**Data on crystals of three elements: maximum atomic spin moment and Fermi velocity**

The values in this table are calculated maximum atomic spin moment and Fermi velocity for 14 crystals of three elements, obtained with PBE as implemented in CP2K. The mean atomic mass is not a calculated result but follows from the formula.

| crystal | max. spin moment of an atom (μB) | mean Fermi velocity (×10⁵ m/s) | mean atomic mass (u) |
|---|---|---|---|
| MnCdTe2 (P-3m1) | 4.64 | 3.925 | 105.6 |
| CrPtSe2 (P-3m1) | 3.59 | 4.260 | 101.3 |
| MnCrTe2 (P4/mmm) | 4.88 | 5.721 | 90.5 |
| Cr2TeSe (P-6m2) | 4.22 | 3.302 | 77.6 |
| MnCo2Sb (Heusler) | 3.87 | 7.111 | 73.6 |
| Fe2NiRu (P4/mmm) | 2.89 | 1.953 | 67.9 |
| TaCrN2 (Pmm2) | 0.90 | 2.323 | 65.2 |
| AlCo2Ag (P4/mmm) | 1.46 | 2.207 | 63.2 |
| FeCo2Ge (Heusler) | 3.07 | 3.776 | 61.6 |
| MnGaNi2 (Heusler) | 3.72 | 4.283 | 60.5 |
| MgMnAs2 (R3m) | 3.90 | 4.561 | 57.3 |
| ZnCuO2 (P-4m2) | 0.59 | 2.294 | 40.2 |
| NaNiO2 (R-3m) | 0.82 | 1.397 | 28.4 |
| FeBC (P-6m2) | 2.77 | 4.111 | 26.2 |

A higher Fermi velocity is, as a rule, accompanied by a larger maximum atomic spin moment. Compare CrPtSe2 and Cr2TeSe: the Fermi velocity is 4.260 ×10⁵ m/s for CrPtSe2 and 3.302 ×10⁵ m/s for Cr2TeSe, while the maximum atomic spin moment is 3.59 μB and 4.22 μB. So the crystal with the higher Fermi velocity here has the smaller maximum atomic spin moment.